### Calculated Debye temperature and shear modulus of crystals that contain tellurium

The Debye temperature and shear modulus given here for 8 crystals that contain tellurium come from PBE calculations in GPAW.

```
crystal     structure  elastic Debye temperature (K)  shear modulus (GPa)
Ge4Te3S           R3m                          218.1                   21
Na2Bi2TeS3         Cm                          210.5                   19
Cd4TeS3         P-43m                          200.0                   16
Zn2HgTeSe2       P3m1                          197.4                   20
ZnCd2Te3         P3m1                          174.1                   16
MgHgTeSe          R3m                          157.4                   12
Hg4TeS3         P-43m                          149.3                   14
GaTlTe2        I4/mcm                          136.9                   12
```

Crystals with a higher shear modulus mostly have a higher Debye temperature. Zn2HgTeSe2 and Na2Bi2TeS3 run against the tendency. Zn2HgTeSe2 has the higher shear modulus, 20 GPa against 19 GPa, yet the lower Debye temperature, 197.4 K against 210.5 K.